Here we collect the density and volume per atom of 8 crystals of space group I4_1/amd. The values come from calculations with PBE, run in VASP. The mean atomic mass is not a calculated result. It follows from the formula.

| crystal | mean atomic mass (u) | density (g/cm³) | volume per atom (Å³) |
|---|---|---|---|
| Ho4S | 138.4 | 8.2 | 27.93 |
| As2Se | 76.3 | 5.7 | 22.08 |
| Ti | 47.9 | 4.6 | 17.45 |
| TaSi2 | 79.0 | 8.1 | 16.16 |
| AlFe | 41.4 | 5.4 | 12.66 |
| Be2Pt | 71.0 | 10.6 | 11.15 |
| HfSiO4 | 45.1 | 6.8 | 10.97 |
| AlH2 | 9.7 | 1.5 | 10.61 |

The volume per atom is largest for Ho4S, at 27.93 Å³. It is smallest for AlH2, at 10.61 Å³. In most cases, a larger volume per atom comes with a higher mean atomic mass. An exception is As2Se. Its volume per atom of 22.08 Å³ is larger than the 16.16 Å³ of TaSi2. Its mean atomic mass of 76.3 u is lower than the 79.0 u of TaSi2.